Point defects in crystals that contain sulfur, substitution energy and maximum atomic spin moment

The table below lists substitution energy and maximum atomic spin moment for 9 point defects in crystals that contain sulfur, all calculated with PBE+D3(BJ) in VASP.

| crystal | crystal structure | defect | substitution energy (eV) | max. spin moment of an atom (μB) |
|---|---|---|---|---|
| GaInS2 | P6_3mc | Co-doped, cell of 32 atoms | 1.7 | 1.69 |
| SnSeS | P3m1 | N-doped, cell of 36 atoms | 3.1 | 0.48 |
| NbWSe2S2 | P3m1 | Fe-doped, cell of 24 atoms | 1.4 | 1.51 |
| Ta2ZnS4 | P-3m1 | Ni-doped, cell of 28 atoms | −0.4 | 0.46 |
| VWS4 | P-6m2 | Cr-doped, cell of 24 atoms | 0.6 | 0.69 |
| SiSeS | Pban | Br-doped, cell of 48 atoms | 0.7 | 0.23 |
| VMoSe2S2 | P-6m2 | Cl-doped, cell of 24 atoms | −0.5 | 0.00 |
| TaWS4 | P-6m2 | Cr-doped, +1% biaxial strain in the (0001) plane, cell of 24 atoms | 1.2 | 1.36 |
| W2SeS3 | P3m1 | Fe-doped, +1% biaxial strain in the (0001) plane, cell of 24 atoms | 2.7 | 1.80 |

The maximum atomic spin moment of Fe-doped W2SeS3 is largest in the table at 1.80 μB, while that of Cl-doped VMoSe2S2 is smallest at 0.00 μB. In most cases the crystal with the larger maximum atomic spin moment also has the higher substitution energy. Compare Fe-doped NbWSe2S2 with N-doped SnSeS: maximum atomic spin moment is 1.51 μB and 0.48 μB, substitution energy is 1.4 eV and 3.1 eV. So Fe-doped NbWSe2S2 has the larger maximum atomic spin moment but the lower substitution energy.